### Fluorine-doped crystals that contain nitrogen: calculated gap between filled and empty levels and substitution energy

For 6 fluorine-doped crystals that contain nitrogen, the gap between filled and empty levels and substitution energy listed in the table are results of calculations carried out with VASP at the r2SCAN level.

```
crystal     crystal structure                     defect  gap between filled and empty levels (eV)  substitution energy (eV)
TaNO                   P2_1/c  F-doped, cell of 24 atoms                                      0.00                     0.705
Hf3Ti3N4O6               Amm2  F-doped, cell of 48 atoms                                      0.00                     0.166
GaN               zinc blende  F-doped, cell of 32 atoms                                      1.37                     0.397
NaNO2                    Imm2  F-doped, cell of 32 atoms                                      1.55                    −0.489
BN                   wurtzite  F-doped, cell of 72 atoms                                      1.70                     7.087
LiNO3                    R-3c  F-doped, cell of 30 atoms                                      1.80                    −0.050
```

Knowing the substitution energy of a crystal in this set says little about its gap between filled and empty levels, since the two vary without any evident pattern.

Only neutral defects are considered, and their energies are stated for atoms exchanged with the pure elements.